This memo covers 10 crystals of space group Cmmm that contain oxygen. Their lattice parameter b, effective hole mass and lattice parameter a were calculated with VASP using SCAN, and the results are tabulated below.

```
crystal     b (Å)  hole mass (mₑ)   a (Å)
Si2GeSnO8  6.2798           1.345  6.1252
TiSiO4     6.2807           1.740  6.2176
HfSi2SnO8  6.4458           1.518  6.2935
HfSiO4     6.4823           1.672  6.2951
Si2SnPbO8  6.5158           1.469  6.3258
HfGe2SnO8  6.5740           1.532  6.4723
ZrGe2SnO8  6.6084           1.565  6.4942
ZrGeO4     6.6789           1.689  6.5323
ScNbO4     6.8327           2.023  6.6504
LaNbO4     7.4029           1.306  7.2213
```

The lattice parameter b and the effective hole mass do not appear to be related in any consistent way here. The 5 crystals that contain tin have a mean effective hole mass of 1.486 mₑ, against 1.686 mₑ for the remainder.